This table covers formation energy and volume per atom for 11 crystals of space group I4/m that contain oxygen. The numbers come from calculations. They were run in SevenNet 0.13.0 with SevenNet-0. One column is not computed: the mean atomic mass. It is taken from the formula.

```json
[
  {"crystal": "Na4TaO4", "mean atomic mass (u)": 37.4, "formation energy (eV/atom)": -1.82, "volume per atom (Å³)": 15.764},
  {"crystal": "PbTiO3", "mean atomic mass (u)": 60.6, "formation energy (eV/atom)": -2.37, "volume per atom (Å³)": 15.377},
  {"crystal": "Na4PtO4", "mean atomic mass (u)": 39.0, "formation energy (eV/atom)": -1.19, "volume per atom (Å³)": 14.392},
  {"crystal": "ZrSnPb2O6", "mean atomic mass (u)": 72.0, "formation energy (eV/atom)": -1.96, "volume per atom (Å³)": 14.294},
  {"crystal": "Ca2TaSbO6", "mean atomic mass (u)": 47.9, "formation energy (eV/atom)": -2.48, "volume per atom (Å³)": 14.014},
  {"crystal": "Ca2ZrSnO6", "mean atomic mass (u)": 38.6, "formation energy (eV/atom)": -2.74, "volume per atom (Å³)": 13.302},
  {"crystal": "TiSnPb2O6", "mean atomic mass (u)": 67.7, "formation energy (eV/atom)": -1.88, "volume per atom (Å³)": 13.234},
  {"crystal": "Sr2TiSnO6", "mean atomic mass (u)": 43.8, "formation energy (eV/atom)": -2.72, "volume per atom (Å³)": 12.980},
  {"crystal": "La2ScAlO6", "mean atomic mass (u)": 44.6, "formation energy (eV/atom)": -3.43, "volume per atom (Å³)": 12.248},
  {"crystal": "TiO2", "mean atomic mass (u)": 26.6, "formation energy (eV/atom)": -3.07, "volume per atom (Å³)": 12.181},
  {"crystal": "Zr4HfO10", "mean atomic mass (u)": 46.9, "formation energy (eV/atom)": -3.35, "volume per atom (Å³)": 11.277}
]
```

Compare the volume per atom with the formation energy. Crystals with a larger volume per atom mostly have a higher formation energy too. This is a tendency, not a rule. PbTiO3 and TiSnPb2O6 break this trend. PbTiO3 has the larger volume per atom of the two, 15.377 Å³ against 13.234 Å³. Yet its formation energy is lower: -2.37 eV/atom against -1.88 eV/atom. Na4PtO4 has the highest formation energy in the table, at -1.19 eV/atom. La2ScAlO6 has the lowest, at -3.43 eV/atom.